**Results for point defects in crystals that contain tantalum: distance to the site's neighbours, density of states near the Fermi level and change in volume per atom**

We have now completed r2SCAN calculations in the unnamed plane-wave code for 12 point defects in crystals that contain tantalum, and the table below gives the resulting distance to the site's neighbours, density of states near the Fermi level and change in volume per atom for each of them.

| crystal | crystal structure | defect | mean distance to neighbours (Å) | DOS within 0.4 eV of the Fermi level (states/eV per atom) | change in volume (%) |
|---|---|---|---|---|---|
| Sr6TaO8 | Fm-3m | Ca-doped, cell of 30 atoms | 2.474 | 0.28 | -1.55 |
| TaNb3N4 | Imm2 | 6.67% Bi | 2.424 | 0.18 | 2.27 |
| TiTaC2 | Pmmn | W-doped, cell of 32 atoms | 2.203 | 0.28 | 0.02 |
| Zr5TaGe4 | P4/m | Sb-doped, cell of 30 atoms | 2.868 | 0.58 | 1.42 |
| Zr3Ta2C5 | R-3m | 20% N | 2.322 | 0.25 | -1.49 |
| Ta6C2N | P312 | Se-doped, cell of 27 atoms | 2.406 | 0.33 | 4.31 |
| TaAlCo2 | Heusler | Zr-doped, cell of 32 atoms | 2.625 | 0.25 | 0.76 |
| TiTa3C3 | R3m | 16.7% P | 2.502 | 0.35 | 5.36 |
| TaW2C | R-3m | Bi-doped, cell of 28 atoms | 3.009 | 0.49 | 0.69 |
| HfTa2C3 | Immm | P-doped, cell of 30 atoms | 2.424 | 0.27 | 2.98 |
| Ta2NbC3 | P-3m1 | Ti-doped, cell of 24 atoms | 2.217 | 0.32 | -0.76 |
| Ta | bcc | 3.12% Y | 2.963 | 1.26 | 1.17 |

No consistent trend links the change in volume per atom to the distance to the site's neighbours across these crystals.